For 8 crystals of four elements, the minimum direct gaps were calculated in VASP 6.6.1 at the optB86b-vdW level and are listed in the table. The geometries used here were relaxed with PBE+D3(BJ) in a separate step. Unlike the other columns, the mean atomic mass needs no calculation and follows from the formula.

```
crystal,structure,mean atomic mass (u),minimum direct gap (eV)
TiSn2Se3S3,P3m1,68.71,0.32
WMoSe2S2,Pm,83.64,1.19
GaInSeS,P3m1,73.89,0.63
PtSnSe2S2,P2/m,89.31,0.55
LiInI2Br2,P2/m,89.23,1.60
MgAu2SiS4,Pmn2_1,71.82,1.80
WMoSe3S,P3m1,91.46,1.04
W2MoSe2S4,Cm,83.31,1.47
```

Across the table the minimum direct gap ranges from 0.32 eV for TiSn2Se3S3 to 1.80 eV for MgAu2SiS4. Knowing the minimum direct gap of a crystal in this table says little about its mean atomic mass.